## Films with (100) faces: calculated ionisation energy and band gap

Using GPAW with HSE06@PBE, ionisation energy and band gap were calculated for 10 films with (100) faces. The table gives the results. All calculations start from structures relaxed with PBE.

```
crystal	crystal structure	film	ionisation energy (eV)	band gap (eV)
HfSiO4(100)	I-4m2	3.7 Å	8.64	5.5
Al4GaAs5(100)	Imm2	6.1 Å	5.70	0.9
Si2CN4(100)	Aea2	5.5 Å	7.30	4.9
Pb3TeSe2(100)	Immm	8.9 Å	4.90	1.3
Ta2O5(100)	Cmmm	5.8 Å	7.32	4.1
CsClO3(100)	Pmn2_1	6.6 Å	7.44	6.6
SnO2(100)	rutile	9.6 Å	9.33	2.9
Pb5SeS4(100)	C2/m	12.3 Å	5.22	1.5
Al3AsP2(100)	Pmn2_1	3.9 Å	6.35	2.9
SiGe2(100)	C2/m	18.0 Å, H-capped	4.68	1.3
```

Sorting by ionisation energy puts the crystals roughly, but not strictly, in order of rising band gap. Compare SnO2(100) with Si2CN4(100). The ionisation energy of SnO2(100) is 9.33 eV, that of Si2CN4(100) 7.30 eV, and yet the band gap of SnO2(100) (2.9 eV) is smaller than that of Si2CN4(100) (4.9 eV). The band gap ranges from 0.9 eV for Al4GaAs5(100) to 6.6 eV for CsClO3(100).